Cadmium vacancies in crystals that contain tellurium: outward shift of the neighbours and maximum shift of a host atom

This table records the outward shift of the neighbours and maximum shift of a host atom obtained for 17 cadmium vacancies in crystals that contain tellurium. All values were calculated with r2SCAN in VASP 6.6.1.

| crystal | crystal structure | defect | mean outward shift of neighbours (Å) | max. shift of a host atom (Å) |
|---|---|---|---|---|
| ZnCd5Te3Se3 | Cm | Cd vacancy (site 1 of 5), cell of 35 atoms | −0.17 | 0.392 |
| Cd2TeSe | R3m | Cd vacancy (next to 1 Se and 3 Te), cell of 27 atoms | −0.30 | 0.349 |
| MgCd2Hg3Te6 | P3m1 | Cd vacancy (site 2 of 2), cell of 35 atoms | −0.24 | 0.334 |
| Cd6TeSe5 | Cm | Cd vacancy (site 6 of 6), cell of 23 atoms | −0.17 | 0.315 |
| Cd5Te4S | R3m | Cd vacancy (site 2 of 5), cell of 29 atoms | 0.11 | 0.307 |
| Mg2Cd2Te3S | Pmm2 | Cd vacancy (next to 4 Te), cell of 31 atoms | −0.26 | 0.307 |
| Cd2Hg2Te3Se | R3m | Cd vacancy (next to 4 Te), cell of 31 atoms | −0.24 | 0.303 |
| Cd5Te4Se | R3m | Cd vacancy (site 3 of 5), cell of 29 atoms | −0.04 | 0.297 |
| CdHg2Te2Se | P3m1 | Cd vacancy, cell of 23 atoms | −0.12 | 0.296 |
| MgCd4Te4Se | Cm | Cd vacancy (site 2 of 4), cell of 29 atoms | −0.16 | 0.284 |
| Zn2CdTe3 | P3m1 | Cd vacancy, cell of 23 atoms | −0.25 | 0.280 |
| CdHg3Te4 | P-43m | Cd vacancy, cell of 31 atoms | −0.26 | 0.262 |
| ZnCd4Te5 | R3m | Cd vacancy (site 4 of 4), cell of 29 atoms | −0.23 | 0.260 |
| Cd2HgTe3 | I-4m2 | Cd vacancy, cell of 29 atoms | −0.24 | 0.255 |
| CdTe | zinc blende | Cd vacancy, cell of 31 atoms | −0.24 | 0.238 |
| CdCu2SnTe4 | I-42m | Cd vacancy, cell of 31 atoms | −0.23 | 0.227 |
| MgCdTe2 | P3m1 | Cd vacancy, cell of 35 atoms | −0.15 | 0.158 |

The largest outward shift of the neighbours was found for the Cd vacancy in Cd5Te4S, at 0.11 Å. The smallest outward shift of the neighbours belonged to the Cd vacancy in Cd2TeSe, at −0.30 Å. In these results, outward shift of the neighbours and maximum shift of a host atom did not appear to be related in any clear way.